Here are volume per atom, formation energy and density for 15 crystals of space group R3m. All values come from PBEsol calculations run in VASP.

| crystal | volume per atom (Å³) | formation energy (eV/atom) | density (g/cm³) |
|---|---|---|---|
| Ti2GeSnO8 | 24.48 | −2.25 | 2.3 |
| Ti2NbVN4 | 9.40 | −1.57 | 6.5 |
| CaScGaN2 | 13.88 | −1.13 | 4.4 |
| Lu2Pt2BiSb | 22.95 | −1.12 | 12.9 |
| AlGa4N5 | 11.19 | −0.79 | 5.6 |
| AlGa3TlN5 | 12.24 | −0.42 | 6.9 |
| AlIn4N5 | 14.48 | −0.25 | 6.4 |
| LaCu4Pd | 15.55 | −0.24 | 8.9 |
| AlCuTe2 | 27.00 | −0.23 | 5.3 |
| Al2Ga5Sb4P3 | 24.95 | −0.19 | 4.7 |
| AgAuBr2 | 28.41 | −0.13 | 6.8 |
| Al5BiSb4 | 29.84 | −0.06 | 4.6 |
| Bi4Sb3As | 31.33 | 0.01 | 8.5 |
| GaSb3As3P | 30.29 | 0.10 | 4.7 |
| GePb3C4 | 16.43 | 1.28 | 9.4 |

The density runs from 2.3 g/cm³ for Ti2GeSnO8 up to 12.9 g/cm³ for Lu2Pt2BiSb. We see no clear connection between formation energy and density for these crystals. On average, the density is 8.7 g/cm³ for the 3 crystals that contain bismuth and 6.0 g/cm³ for the others.